**On the density and volume per atom of crystals of space group R-3m**

What follows is a table of 10 crystals of space group R-3m together with their density and volume per atom. The values are not measured but calculated, using PET-OMat-S as implemented in UPET 0.3.1. The mean atomic mass in the table is not a result of the calculations but follows directly from the chemical formula.

```
crystal     density (g/cm³)  mean atomic mass (u)  volume per atom (Å³)
ReMo                 15.162                 141.1                  15.5
WMo3                 12.324                 117.9                  15.9
Al2Co5Pt              9.319                  68.0                  12.1
LiAl2HgPd4            9.274                  85.9                  15.4
FeCo2Ni4              8.886                  58.4                  10.9
Al4NiPtRu2            8.772                  70.5                  13.3
Y4InAgHg2             7.912                 122.4                  25.7
Zr3TiN4               6.805                  47.2                  11.5
LiScF4                3.072                  21.3                  11.5
MgCN2                 2.384                  16.1                  11.2
```

The mean atomic mass broadly follows the volume per atom, so that crystals whose volume per atom is larger tend to have a mean atomic mass that is higher too. The tendency does not hold everywhere. Compared with FeCo2Ni4, LiScF4 has the larger volume per atom (11.5 Å³ against 10.9 Å³) but a mean atomic mass that is lower, 21.3 u against 58.4 u. Of the crystals listed, Y4InAgHg2 has the largest volume per atom, 25.7 Å³, and FeCo2Ni4 the smallest, at 10.9 Å³. ReMo and LiAl2HgPd4 have nearly the same volume per atom, 15.5 Å³ and 15.4 Å³, but their mean atomic masses differ clearly, at 141.1 u and 85.9 u.